**Table of minimum direct gap and electron affinity for sheets that contain selenium**

VASP 6.6.1 calculations with r2SCAN+D3(BJ) gave the minimum direct gap and electron affinity of the 8 sheets that contain selenium in the table.

| crystal | form | minimum direct gap (eV) | electron affinity (eV) |
|---|---|---|---|
| GaIn5Se4S2 | single layer | 2.1 | 4.3 |
| WSe2 | 4 layers | 1.6 | 3.8 |
| WMoSe4 | 2 layers | 1.5 | 3.9 |
| GaSbTeSe2 | 2 layers | 0.8 | 4.7 |
| ZrTi2Sn2Se10 | single layer | 0.6 | 5.4 |
| Sb2Se3 | 3 layers | 0.4 | 4.9 |
| Hf2TiSe6 | 2 layers | 0.3 | 5.4 |
| HfTiSe4 | 2 layers | 0.2 | 5.4 |

A larger minimum direct gap generally goes with a smaller electron affinity here, though not in every case. An exception: GaIn5Se4S2 has a larger minimum direct gap than WSe2 (2.1 eV against 1.6 eV), yet its electron affinity is larger (4.3 eV against 3.8 eV).